The density of states near the Fermi level and work function reported here for 8 films that contain oxygen are calculated values. They were obtained with VASP, using PBEsol. The structures used here were obtained from a previous relaxation with PBE.

| crystal | crystal structure | film | DOS within 0.2 eV of the Fermi level (states/eV per atom) | work function (eV) |
|---|---|---|---|---|
| TiWO4(100) | I-4m2 | 7.9 Å | 0.144 | 3.996 |
| SrCu2O3(100) | Pmmn | 8.0 Å | 0.737 | 4.290 |
| RuO2(001) | rutile | 9.4 Å | 0.460 | 4.544 |
| Sn2SeO3(010) | – | 12 Å, Se at the surface | 0.083 | 4.778 |
| IrO2(001) | rutile | 8.0 Å | 0.876 | 5.106 |
| CuO(101) | P4_2/mmc | 7.7 Å | 0.717 | 5.530 |
| WO2(100) | rutile | 12.5 Å | 0.304 | 6.068 |
| MnO2(100) | rutile | 6.7 Å | 0.378 | 6.875 |

The highest density of states near the Fermi level in the table is found for IrO2(001), at 0.876 states/eV per atom, and the lowest for Sn2SeO3(010), at 0.083 states/eV per atom. When the crystals are compared by work function, no consistent trend in the density of states near the Fermi level is observed.